Copper vacancies, calculated defect formation energy and outward shift of the neighbours

GPAW calculations with PBEsol give the defect formation energy and outward shift of the neighbours listed here for 8 copper vacancies.

```
crystal     crystal structure                                      defect  defect formation energy (eV)  mean outward shift of neighbours (Å)
CuPt                     R-3m                Cu vacancy, cell of 31 atoms                           1.3                                −0.020
Al6CuPt2                P-3m1                Cu vacancy, cell of 35 atoms                           1.6                                −0.024
ScCu2IN2                P-6m2                Cu vacancy, cell of 23 atoms                           1.1                                 0.105
InCuSe2                 I-42d                Cu vacancy, cell of 31 atoms                           0.4                                −0.115
GaCuSe2                 I-42d                Cu vacancy, cell of 31 atoms                           0.4                                −0.134
Al6CuPt                P4/mmm                Cu vacancy, cell of 31 atoms                           0.5                                −0.033
MgCu2GeTe4                I-4  Cu vacancy (site 1 of 2), cell of 31 atoms                           0.4                                −0.123
LiCu3                  I4/mmm  Cu vacancy (site 2 of 2), cell of 31 atoms                           1.0                                −0.011
```

Split by whether they contain platinum, the crystals give mean defect formation energy values of 1.1 eV (3 crystals) and 0.7 eV (the rest). Crystals with a higher defect formation energy mostly have a larger outward shift of the neighbours as well. The Cu vacancy in Al6CuPt2 does not fit this trend. Its defect formation energy is higher than that of the Cu vacancy in ScCu2IN2 (1.6 eV against 1.1 eV), yet its outward shift of the neighbours is smaller (−0.024 Å against 0.105 Å).